**Mean nearest-neighbour distance, work function and density of states near the Fermi level in a set of films that contain gold**

Here are 10 films that contain gold. The columns show mean nearest-neighbour distance, work function and density of states near the Fermi level. These are calculated values. The method is RPBE, and the program is SIESTA 5.4.2.

| crystal | crystal structure | film | mean nearest-neighbour distance (Å) | work function (eV) | DOS within 0.2 eV of the Fermi level (states/eV per atom) |
|---|---|---|---|---|---|
| KNaAu2(110) | P4/mmm | 10.7 Å | 3.1631 | 2.53 | 0.202 |
| AuBi2(111) | – | 8 Å, Bi at the surface | 3.0642 | 3.65 | 0.436 |
| AuBiSb(111) | – | 8 Å, Sb at the surface | 3.0342 | 4.23 | 0.501 |
| AgAu(101) | P4/mmm | 9.6 Å | 2.9542 | 4.53 | 0.302 |
| AgAuBi(111) | – | 8 Å, Ag at the surface | 2.9354 | 4.34 | 0.487 |
| CuAuSn8(010) | C222 | 17.7 Å | 2.8478 | 3.73 | 0.537 |
| CrAu4(110) | I4/m | 4.6 Å | 2.7965 | 4.69 | 0.434 |
| GaAu(001) | – | 13 Å, Ga at the surface | 2.6808 | 3.96 | 0.358 |
| AlGa3Au4(001) | – | 13 Å, Al at the surface | 2.6578 | 4.07 | 0.338 |
| ZnGa3Au4(001) | – | 13 Å, Zn at the surface | 2.6531 | 3.59 | 0.342 |

Among these crystals, CuAuSn8(010) has the highest density of states near the Fermi level. KNaAu2(110) has the lowest one. In this set, the work function does not follow the density of states near the Fermi level in any clear way.